Below are 6 point defects in crystals that contain indium. The defect formation energy and maximum shift of a host atom in the table come from PBEsol calculations run in VASP 6.6.1.

```
crystal,crystal structure,defect,defect formation energy (eV),max. shift of a host atom (Å)
Ga2In2As3P,R3m,"H interstitial, cell of 33 atoms",1.36,0.564
InAgSe2,P-4m2,"Ag-on-In antisite, cell of 32 atoms",1.71,0.070
GaInAs2,P-4m2,"Ga-on-As antisite, cell of 32 atoms",1.76,0.203
GaInSb2,R3m,"Sb vacancy (next to 1 Ga and 3 In), cell of 27 atoms",1.82,0.658
InN,zinc blende,"In interstitial, cell of 33 atoms",6.12,0.670
Al3Ga2InN6,P3m1,"In interstitial, cell of 37 atoms",6.71,1.576
```

There is a tendency for the maximum shift of a host atom to be larger where the defect formation energy is higher. The Ag-on-In antisite in InAgSe2 has a higher defect formation energy than the H interstitial in Ga2In2As3P (1.71 eV vs. 1.36 eV), yet the maximum shift of a host atom of the Ag-on-In antisite in InAgSe2 is smaller: 0.070 Å vs. 0.564 Å. The In interstitial in Al3Ga2InN6 has the largest maximum shift of a host atom in the table at 1.576 Å, and the Ag-on-In antisite in InAgSe2 the smallest maximum shift of a host atom at 0.070 Å. Defects are taken as neutral, and atoms removed or added are exchanged with the pure elements.